We calculated the bulk modulus, lattice parameter a and Young's modulus of 7 crystals of space group R-3m. The method was vdW-DF-C09. The calculations ran in SIESTA.

| crystal | bulk modulus (GPa) | a (Å) | Young's modulus (GPa) |
|---|---|---|---|
| MgGeN2 | 184.5 | 2.9966 | 365 |
| MoS2 | 61.6 | 3.1456 | 120 |
| ZnCl2 | 33.8 | 3.5287 | 47 |
| MnCl2 | 29.9 | 3.6241 | 38 |
| CdCl2 | 26.4 | 3.8154 | 31 |
| CaCl2 | 22.5 | 4.0975 | 29 |
| HgCl2 | 29.1 | 3.8796 | 27 |

As a rule, a higher bulk modulus goes with a smaller lattice parameter a in this table. The tendency does not hold for HgCl2 and CdCl2. The bulk modulus of HgCl2 is 29.1 GPa, that of CdCl2 is 26.4 GPa. The lattice parameter a of HgCl2 is 3.8796 Å, that of CdCl2 is 3.8154 Å, so it is larger for HgCl2. Look at ZnCl2 33.8 GPa, CdCl2 26.4 GPa, HgCl2 29.1 GPa. Going down the group, the bulk modulus neither rises nor falls throughout.